Films that contain gallium and their computed surface energy, mean nearest-neighbour distance and minimum direct gap

The table below lists 13 films that contain gallium together with their surface energy, mean nearest-neighbour distance and minimum direct gap, all of which were calculated with r2SCAN in VASP.

| crystal | crystal structure | film | surface energy (J/m²) | mean nearest-neighbour distance (Å) | minimum direct gap (eV) |
|---|---|---|---|---|---|
| GaInSb2(11-20) | R3m | 9.1 Å | 0.454 | 2.6971 | 1.1 |
| AlGa2Sb3(100) | I-4m2 | 6.6 Å | 0.614 | 2.6569 | 0.7 |
| Ga4CdSb4S(11-20) | R3m | 4.3 Å | 0.424 | 2.5213 | 1.8 |
| GaInSbP(11-20) | P3m1 | 6.3 Å | 0.343 | 2.4940 | 0.9 |
| Ga3Sb2P(100) | Imm2 | 6.2 Å | 0.642 | 2.4505 | 0.8 |
| Al3Ga3Sb2As3P(010) | Cm | 18.4 Å | 0.674 | 2.4489 | 1.3 |
| GaAs(11-20) | wurtzite | 10.2 Å | 0.627 | 2.4314 | 1.7 |
| GaInS3(100) | C2/m | 8.0 Å | 0.307 | 2.3558 | 2.2 |
| Ga3InAs2P2(010) | Cm | 4.0 Å | 0.589 | 2.3490 | 2.3 |
| Al3GaInP5(11-20) | R3m | 3.9 Å | 0.723 | 2.3048 | 2.5 |
| Ga4InP5(010) | Cm | 3.9 Å | 0.665 | 2.3030 | 2.4 |
| ScGaN2(10-10) | R-3m | 5.4 Å | 1.636 | 1.9311 | 1.2 |
| AlGa5N6(10-10) | P31m | 9.5 Å | 1.977 | 1.8851 | 2.4 |

The two ends of the table in mean nearest-neighbour distance are GaInSb2(11-20), with 2.6971 Å, and AlGa5N6(10-10), with 1.8851 Å, the former having the largest mean nearest-neighbour distance and the latter the smallest mean nearest-neighbour distance. A general trend links the two properties, in that a larger mean nearest-neighbour distance usually comes with a smaller minimum direct gap. A counterexample is provided by GaInS3(100), whose mean nearest-neighbour distance of 2.3558 Å is larger than the 1.9311 Å of ScGaN2(10-10), while its minimum direct gap (2.2 eV) is nevertheless larger than the 1.2 eV of ScGaN2(10-10). A close similarity in mean nearest-neighbour distance does not guarantee one in minimum direct gap. Ga4CdSb4S(11-20) (2.5213 Å) and GaInSbP(11-20) (2.4940 Å) are a case in point, with a minimum direct gap of 1.8 eV and 0.9 eV.